Below are 17 hafnium-doped crystals that contain nitrogen with their maximum gap near the Fermi level, distance to the site's neighbours and change in volume per atom. The values were calculated with PBEsol, using VASP.

```
crystal,crystal structure,defect,max. gap near the Fermi level (eV),mean distance to neighbours (Å),change in volume (%)
Y3Sc2InN6,P3m1,"Hf-doped, cell of 36 atoms",0.34,2.23,-0.100
ScIn3N4,Pm,"Hf-doped, cell of 32 atoms",0.62,2.06,0.826
YSc4InN6,C2/m,"Hf-doped, cell of 36 atoms",0.69,2.22,-0.066
Y2ScInN4,R-3m,"Hf-doped, cell of 32 atoms",0.70,2.27,-0.301
YScInN3,P3m1,"Hf-doped, cell of 24 atoms",0.96,2.25,-1.916
Sc2InN3,Immm,"Hf-doped, cell of 30 atoms",1.06,2.21,0.199
Sc3AlInN5,Cm,"Hf-doped, cell of 30 atoms",1.10,2.20,0.193
ScAlGaN3,P3m1,"Hf-doped, cell of 24 atoms",1.14,2.19,0.377
Sc3In2N5,C2/m,"Hf-doped, cell of 30 atoms",1.33,2.22,0.224
Ge3N4,I-43d,"Hf-doped, cell of 28 atoms",1.80,2.02,2.667
ScInN2,R-3m,"Hf-doped, cell of 28 atoms",1.80,2.21,0.534
GaN,wurtzite,"Hf-doped, cell of 36 atoms",1.89,2.04,3.122
Zr3Ge3N8,R3,"Hf-doped, cell of 28 atoms",2.22,2.10,-0.297
ScAlGa2N4,Pm,"Hf-doped, cell of 32 atoms",2.57,2.05,1.058
ScAl2GaN4,Pm,"Hf-doped, +3% biaxial strain in the (010) plane, cell of 32 atoms",2.65,2.06,0.200
Si5GeN8,I-4,"Hf-doped, cell of 28 atoms",3.17,2.01,4.012
Si3N4,I-43d,"Hf-doped, cell of 28 atoms",3.41,2.01,4.018
```

For the 9 crystals that contain indium, the distance to the site's neighbours averages 2.21 Å. The remaining crystals average 2.06 Å. In most cases, the crystal with the larger change in volume per atom has the smaller distance to the site's neighbours. Not every pair follows the tendency. Hf-doped Sc3In2N5 has a larger change in volume per atom than Hf-doped Zr3Ge3N8 (0.224 % against -0.297 %), yet its distance to the site's neighbours of 2.22 Å is larger than the 2.10 Å of Hf-doped Zr3Ge3N8.